### Calculated electron affinity, band gap and surface energy of films with (001) faces that contain hydrogen

For 7 films with (001) faces that contain hydrogen, the electron affinity, band gap and surface energy were obtained from r2SCAN calculations in VASP and are collected in the following table.

```json
[
  {"crystal": "NaHS(001)", "crystal structure": "P2_1/m", "film": "11.6 Å", "electron affinity (eV)": 1.50, "band gap (eV)": 4.0, "surface energy (J/m²)": 0.22},
  {"crystal": "NaH(001)", "crystal structure": "rock salt", "film": "21.5 Å", "electron affinity (eV)": 0.59, "band gap (eV)": 3.8, "surface energy (J/m²)": 0.26},
  {"crystal": "SrH2(001)", "crystal structure": "Pnma", "film": "10.8 Å", "electron affinity (eV)": 1.06, "band gap (eV)": 3.5, "surface energy (J/m²)": 0.61},
  {"crystal": "Cs3HF2(001)", "crystal structure": "Immm", "film": "6.4 Å", "electron affinity (eV)": 0.32, "band gap (eV)": 3.3, "surface energy (J/m²)": 0.33},
  {"crystal": "LiH(001)", "crystal structure": "rock salt", "film": "10.1 Å", "electron affinity (eV)": 1.44, "band gap (eV)": 2.9, "surface energy (J/m²)": 0.38},
  {"crystal": "Li4PH(001)", "crystal structure": "I4_1/a", "film": "15.1 Å", "electron affinity (eV)": 1.81, "band gap (eV)": 1.7, "surface energy (J/m²)": 0.73},
  {"crystal": "Li4HN(001)", "crystal structure": "I4_1/a", "film": "12.3 Å", "electron affinity (eV)": 1.22, "band gap (eV)": 1.2, "surface energy (J/m²)": 0.90}
]
```

Of all entries, Li4HN(001) shows the highest surface energy (0.90 J/m²) and NaHS(001) the lowest (0.22 J/m²). A tendency for the surface energy to be lower in crystals whose band gap is larger can be seen in the table. Contrary to this tendency, SrH2(001) has a larger band gap than Cs3HF2(001) (3.5 eV against 3.3 eV), while its surface energy is higher (0.61 J/m² against 0.33 J/m²). For the 3 crystals that contain lithium, the surface energy averages 0.67 J/m², against 0.35 J/m² for all other entries.